## Crystals that contain indium: density, formation energy and mean nearest-neighbour distance

The table below gives density, formation energy and mean nearest-neighbour distance for 14 crystals that contain indium, calculated with PBEsol using the unnamed code. The column with the mean atomic mass was not calculated. It is simply worked out from the chemical formula.

\begin{tabular}{lrrrrr}
\hline
crystal & structure & density (g/cm³) & formation energy (eV/atom) & mean atomic mass (u) & mean nearest-neighbour distance (Å) \\
\hline
InTlTe5 & I-4 & 6.79 & -0.11 & 136.7 & 2.87 \\
BaInBO3F2 & P-62c & 5.52 & -2.71 & 43.6 & 1.84 \\
YGaInN3 & P3m1 & 7.22 & -0.53 & 52.6 & 2.27 \\
NbMnInCo & F-43m & 9.49 & 0.00 & 80.4 & 2.63 \\
AlGaIn2Se6 & P-6m2 & 5.47 & -0.46 & 80.0 & 2.57 \\
GaIn2Cu3O6 & C2/m & 6.40 & -1.22 & 48.8 & 1.90 \\
In6As5P & P3m1 & 5.46 & -0.19 & 91.2 & 2.61 \\
AlGa2InBi3As & Cm & 6.64 & 0.01 & 122.9 & 2.63 \\
Sc4Ga3InN8 & P2/m & 5.88 & -0.99 & 38.5 & 2.12 \\
In3Au12Sb & Fmm2 & 16.17 & -0.10 & 176.9 & 2.88 \\
AlGa2InAsN3 & Cm & 5.11 & -0.28 & 49.8 & 1.98 \\
InCu4Sn & F-43m & 9.11 & 0.00 & 81.3 & 2.65 \\
In3As2P & P3m1 & 5.33 & -0.19 & 87.5 & 2.59 \\
ScAlInAs3 & Imm2 & 4.35 & -0.44 & 68.6 & 2.55 \\
\hline
\end{tabular}

The mean nearest-neighbour distance ranges from 1.84 Å for BaInBO3F2 to 2.88 Å for In3Au12Sb. Across the table, a higher mean atomic mass tends to go with a larger mean nearest-neighbour distance.

Compare GaIn2Cu3O6 with Sc4Ga3InN8. Although GaIn2Cu3O6 has the higher mean atomic mass (48.8 u, against 38.5 u), its mean nearest-neighbour distance of 1.90 Å is smaller than the 2.12 Å of Sc4Ga3InN8. Likewise, the mean atomic mass of In6As5P (91.2 u) is higher than the mean atomic mass of InCu4Sn (81.3 u), whereas the mean nearest-neighbour distance of In6As5P (2.61 Å) is smaller than that of InCu4Sn (2.65 Å).